### A table of mean nearest-neighbour distance, ionisation energy, surface energy and electron affinity for films that contain tin

Below are the mean nearest-neighbour distance, ionisation energy, surface energy and electron affinity of 12 films that contain tin. All values were calculated with r2SCAN in the unnamed plane-wave code.

| crystal | crystal structure | film | mean nearest-neighbour distance (Å) | ionisation energy (eV) | surface energy (J/m²) | electron affinity (eV) |
|---|---|---|---|---|---|---|
| Sr2SnO4(110) | Cmce | 5.2 Å | 2.121 | 4.6 | 1.207 | 1.944 |
| SnGeSiC(11-20) | R3m | 7.5 Å | 2.044 | 4.7 | 1.253 | 4.382 |
| NaSnP(11-20) | P6_3mc | 3.9 Å | 2.586 | 3.9 | 0.526 | 2.975 |
| SnPbO3(110) | Cmcm | 9.3 Å | 2.090 | 5.6 | 0.901 | 3.456 |
| Sn2SeS(11-20) | R-3m | 8.4 Å | 2.667 | 4.7 | 0.092 | 3.633 |
| BeAg2SnSe4(100) | I-4 | 5.9 Å | 2.372 | 5.5 | 0.580 | 5.297 |
| Li2SnN2(11-20) | P-3m1 | 9.8 Å | 2.058 | 4.5 | 1.586 | 3.399 |
| SrSnS3(010) | Pnma | 5.8 Å | 2.530 | 6.4 | 0.499 | 4.380 |
| Sn3N4(0001) | P6_3/m | 8.7 Å | 2.007 | 5.9 | 1.834 | 5.581 |
| Na6ZnSn2(010) | C2/m | 5.5 Å | 2.837 | 2.3 | 0.330 | 2.217 |
| SnO2(0001) | P3_221 | 8.4 Å | 1.948 | 7.7 | 0.593 | 5.345 |
| Cs2SnCl6(111) | Fm-3m | 18.6 Å | 2.724 | 7.1 | 0.084 | 3.837 |

Crystals with a larger mean nearest-neighbour distance mostly have a lower surface energy. An exception is Li2SnN2(11-20), whose mean nearest-neighbour distance of 2.058 Å is larger than that of SnO2(0001) (1.948 Å), while its surface energy, 1.586 J/m², is higher than that of SnO2(0001), 0.593 J/m². The mean nearest-neighbour distance of Na6ZnSn2(010), 2.837 Å, is the largest value in the table, and that of SnO2(0001), 1.948 Å, is the smallest.